**The outward shift of the neighbours and gap between filled and empty levels of point defects in crystals that contain magnesium**

We calculate the outward shift of the neighbours and gap between filled and empty levels of 14 point defects in crystals that contain magnesium with PBEsol, using VASP, and collect the values in the table below.

```
crystal     crystal structure                                                                                      defect  mean outward shift of neighbours (Å)  gap between filled and empty levels (eV)
MgZn3O4                 I-42m  Mg-on-Zn antisite (site 1 of 2), +2.4% biaxial strain in the (001) plane, cell of 32 atoms                                   0.0                                      1.31
Mg6ZnO7                  C2/m                                                  Mg vacancy (site 2 of 3), cell of 41 atoms                                   0.1                                      0.00
MgZn2O3                 I-4m2                                                  O vacancy (next to 4 Zn), cell of 29 atoms                                  -0.2                                      2.27
MgZnO2                   R-3m               Mg-on-Zn antisite, +2.4% biaxial strain in the (0001) plane, cell of 28 atoms                                   0.0                                      2.50
Mg4ZnCdAs4                 P1                                 Zn-on-As antisite (next to 1 Cd and 6 Mg), cell of 30 atoms                                  -0.1                                      0.00
Mg6TeSe3S2               P3m1                                        Mg vacancy (next to 3 Se and 1 Te), cell of 47 atoms                                  -0.2                                      0.00
CaMg4O5                  R-3m                                                                Ca vacancy, cell of 39 atoms                                   0.1                                      0.00
MgZnHg3Te5               Imm2                                           Zn-on-Hg antisite (site 3 of 3), cell of 30 atoms                                  -0.2                                      0.16
Mg2ZnO3                I4/mmm               Mg-on-Zn antisite, +0.75% biaxial strain in the (001) plane, cell of 30 atoms                                   0.0                                      2.72
MgZnCd2O4                  Pm                                                         Mg-on-Zn antisite, cell of 32 atoms                                   0.0                                      0.62
CaMgO4                 P2_1/c                                                         Ca-on-Mg antisite, cell of 24 atoms                                   0.2                                      3.27
MgGeN2                   P3m1                                                         Mg-on-Ge antisite, cell of 36 atoms                                   0.1                                      0.00
MgZn4O5                   I-4                                                         Mg-on-Zn antisite, cell of 30 atoms                                   0.0                                      1.26
MgCdF4                 P4/mmm                                                                Mg vacancy, cell of 23 atoms                                   0.3                                      0.00
```

Of the crystals in the table, 9 contain oxygen. Their mean gap between filled and empty levels is 1.55 eV, that of the others 0.03 eV. In this table, the outward shift of the neighbours does not follow the gap between filled and empty levels in any clear way.